Table of calculated net spin moment per atom, degree of spin polarisation near the Fermi level and density of states near the Fermi level: crystals of space group I4/mmm

This table gives calculated values, not measured ones: the net spin moment per atom, degree of spin polarisation near the Fermi level and density of states near the Fermi level of 10 crystals of space group I4/mmm, obtained with r2SCAN+rVV10 in VASP. A relaxation with PBE precedes these calculations and supplies the crystal structures.

| crystal | net moment per atom (μB) | degree of spin polarisation (%) | DOS within 0.2 eV of the Fermi level (states/eV per atom) |
|---|---|---|---|
| VPt3 | 0.3 | 45.56 | 0.769 |
| Ni2PdPt | 0.6 | 70.78 | 1.168 |
| Fe2PdPt | 1.8 | 57.84 | 0.601 |
| MgFe2B2 | 0.6 | 11.72 | 0.424 |
| Co4Cu3Ag | 0.9 | 45.07 | 0.472 |
| Mn2Bi2Se2O3 | 1.1 | 30.99 | 0.088 |
| LuFe2B2 | 0.6 | 21.57 | 0.305 |
| Fe4Co | 2.5 | 43.93 | 0.429 |
| YFe2B2 | 0.4 | 43.37 | 0.489 |
| Al4CoNi2Pt | 0.2 | 12.43 | 0.341 |

Mn2Bi2Se2O3 marks the lower end of the density of states near the Fermi level values with 0.088 states/eV per atom, and Ni2PdPt the upper end with 1.168 states/eV per atom. In general, the degree of spin polarisation near the Fermi level rises with the density of states near the Fermi level, although not in every case. Counter to this tendency, the degree of spin polarisation near the Fermi level of MgFe2B2 (11.72 %) is lower than that of Mn2Bi2Se2O3 (30.99 %), even though the density of states near the Fermi level of MgFe2B2 is higher (0.424 states/eV per atom vs 0.088 states/eV per atom).